For 7 crystals of space group P-6m2 I have computed the Drude plasma energy, formation energy, lattice parameter c and density of states near the Fermi level with PBE+D3(BJ), using VASP 6.6.1. The results are collected in the table below.

| crystal | Drude plasma energy (eV) | formation energy (eV/atom) | c (Å) | DOS within 0.2 eV of the Fermi level (states/eV per atom) |
|---|---|---|---|---|
| TaSnSe4 | 2.49 | -0.42 | 12.300 | 0.52 |
| ReSnSe4 | 2.24 | -0.06 | 12.120 | 0.53 |
| NbMoSe4 | 2.06 | -0.75 | 12.594 | 0.47 |
| TaWSe4 | 2.02 | -0.67 | 12.693 | 0.43 |
| TaMoSe4 | 2.01 | -0.73 | 12.443 | 0.43 |
| WSnSe4 | 1.98 | -0.22 | 12.635 | 0.29 |
| MoSnSe4 | 1.81 | -0.29 | 12.459 | 0.30 |

The Drude plasma energy ranges from 1.81 eV for MoSnSe4 to 2.49 eV for TaSnSe4. There is a tendency, though not a strict one, for the Drude plasma energy to increase with the density of states near the Fermi level. I note an exception in ReSnSe4 and TaSnSe4. Although ReSnSe4 has a higher density of states near the Fermi level (0.53 states/eV per atom) than TaSnSe4 (0.52 states/eV per atom), its Drude plasma energy of 2.24 eV is lower than the 2.49 eV found for TaSnSe4.